For 9 crystals that contain tellurium, the table gives the band gaps. These are calculated values, obtained with GLLB-SC in GPAW 26.7.0. Before these calculations, all structures had been relaxed with LDA. The mean atomic mass is included for reference and follows from the formula, not from any calculation.

| crystal | band gap (eV) | mean atomic mass (u) |
|---|---|---|
| K2Te (P6_3/mmc) | 4.169 | 68.60 |
| Cs2TeCl6 (Fm-3m) | 3.789 | 67.35 |
| Rb2TeCl6 (Fm-3m) | 3.589 | 56.80 |
| Tl2TeCl6 (Fm-3m) | 3.484 | 83.23 |
| K2TeCl6 (Fm-3m) | 3.472 | 46.50 |
| YInAg2Te4 (I-4) | 2.153 | 116.23 |
| ZnIn2Te4 (I-4) | 1.702 | 115.06 |
| Mg5CdTe6 (C2) | 1.338 | 83.29 |
| Bi4Sb4Te10SeS (P1) | 0.409 | 135.50 |

- The mean atomic mass and the band gap tend to move in opposite directions, so a higher mean atomic mass usually comes with a smaller band gap.
- Compare K2Te and K2TeCl6. The mean atomic mass is higher for K2Te (68.60 u against 46.50 u), but the band gap of K2Te is larger (4.169 eV against 3.472 eV), contrary to the trend.
- YInAg2Te4 and Mg5CdTe6 also go against the tendency. The mean atomic mass of YInAg2Te4 is higher (116.23 u against 83.29 u), but its band gap (2.153 eV) is larger than that of Mg5CdTe6 (1.338 eV).